# Calculated values of band gaps across crystals of three elements

For 9 crystals of three elements, the band gaps were calculated with PBE+D2 using ABINIT, and the results are collected in the table below. The crystal structures were relaxed beforehand with rev-vdW-DF2. The calculations do not produce the mean atomic mass, which is determined by the formula of each crystal.

```
crystal          band gap (eV)  mean atomic mass (u)
MoTeSe (P-6m2)            0.52                   101
Sn2SeS (Pmc2_1)           0.58                    87
MoTeSe (P6_3mc)           0.64                   101
Zn2GeSe3 (P3m1)           0.89                    73
Ge2SeS (Pmc2_1)           0.91                    64
InPO3 (R3m)               0.92                    39
ZnSnO2 (P4mm)             1.51                    54
NaPO3 (R3m)               2.82                    20
LiPO3 (R3m)               3.17                    17
```

As a rule, though not in every case, the mean atomic mass is lower where the band gap is larger. Compare MoTeSe (P6_3mc) with Sn2SeS: the former has the larger band gap, at 0.64 eV against 0.58 eV, but its mean atomic mass of 101 u is higher than the 87 u of Sn2SeS.